All values below come from PBEsol calculations in VASP 6.6.1 and give the c-axis lattice thermal conductivity at 300 K, effective electron mass and Grüneisen parameter of 9 crystals of three elements.

<table>
<tr><th>crystal</th><th>structure</th><th>c-axis lattice thermal conductivity at 300 K (W/(m K))</th><th>electron mass (mₑ)</th><th>Grüneisen parameter at 300 K</th></tr>
<tr><td>K2PtCl4</td><td>P4/mmm</td><td>0.49</td><td>0.9</td><td>1.399</td></tr>
<tr><td>ZnCO3</td><td>R-3c</td><td>5.31</td><td>0.7</td><td>1.460</td></tr>
<tr><td>GaAgO2</td><td>R-3m</td><td>30.62</td><td>0.3</td><td>1.410</td></tr>
<tr><td>Na4SeS</td><td>P4/mmm</td><td>3.37</td><td>0.3</td><td>1.318</td></tr>
<tr><td>K2PtC2</td><td>P-3m1</td><td>20.10</td><td>0.2</td><td>1.208</td></tr>
<tr><td>MgZn2Te3</td><td>I-4m2</td><td>7.53</td><td>0.1</td><td>0.695</td></tr>
<tr><td>ZnHgS2</td><td>P-4m2</td><td>2.20</td><td>0.1</td><td>0.656</td></tr>
<tr><td>ZnCd2Te3</td><td>I-4m2</td><td>3.93</td><td>0.1</td><td>0.657</td></tr>
<tr><td>AlGa2As3</td><td>I-4m2</td><td>23.22</td><td>0.1</td><td>0.686</td></tr>
</table>

- Crystals with a larger effective electron mass tend to have a larger Grüneisen parameter as well.
- Exceptions exist, among them K2PtCl4 and ZnCO3. The effective electron mass of K2PtCl4 is larger (0.9 mₑ versus 0.7 mₑ), while its Grüneisen parameter is smaller (1.399 versus 1.460).
- The largest Grüneisen parameter belongs to ZnCO3 (1.460), the smallest to ZnHgS2 (0.656).